The table lists linear thermal expansion coefficient at 300 K, bulk modulus, minimum optical phonon frequency and band gap for 13 crystals that contain germanium, calculated with PBEsol in VASP.

```
crystal                linear thermal expansion at 300 K (×10⁻⁶/K)  bulk modulus (GPa)  min. optical phonon at Γ (cm⁻¹)  band gap (eV)
Si3GeO8 (Pmmm)                                                 4.5               277.6                            192.5            3.9
MgGeN2 (I-42d)                                                 3.9               157.2                            249.4            2.6
Si2GeSnO8 (Cmmm)                                               4.8               249.9                            154.7            2.5
GeSnSe4 (I-4)                                                 13.8                15.6                             40.1            1.1
MgGeS3 (R-3)                                                  11.0                77.3                            100.6            0.8
ScAuGe (half-Heusler)                                          9.9               109.2                            167.4            0.3
Hg2Ge (antifluorite)                                          23.0                54.7                             66.2            0.0
SiGe2C (P-4m2)                                                 4.6               110.8                            120.0            0.0
SrNi2Ge2 (I4/mmm)                                             18.4                80.6                             71.5            0.0
BaScGeH (P-6m2)                                               14.3                50.5                             97.9            0.0
Ge5Sn (I-4m2)                                                  5.5                61.2                             56.6            0.0
CaRu2Ge2 (I4/mmm)                                              8.6               116.8                            115.8            0.0
TaSiGe (P4/nmm)                                                7.5               171.7                            122.1            0.0
```

Where the minimum optical phonon frequency is higher, the bulk modulus is mostly higher as well. An exception is MgGeN2: its minimum optical phonon frequency is higher than that of Si2GeSnO8 (249.4 cm⁻¹ against 154.7 cm⁻¹), but its bulk modulus is lower (157.2 GPa against 249.9 GPa). The highest bulk modulus in the table belongs to Si3GeO8 (277.6 GPa), the lowest bulk modulus to GeSnSe4 (15.6 GPa). Splitting the table into the 4 crystals that contain silicon and the rest gives a mean bulk modulus of 202.5 GPa for the first group and 80.3 GPa for the second.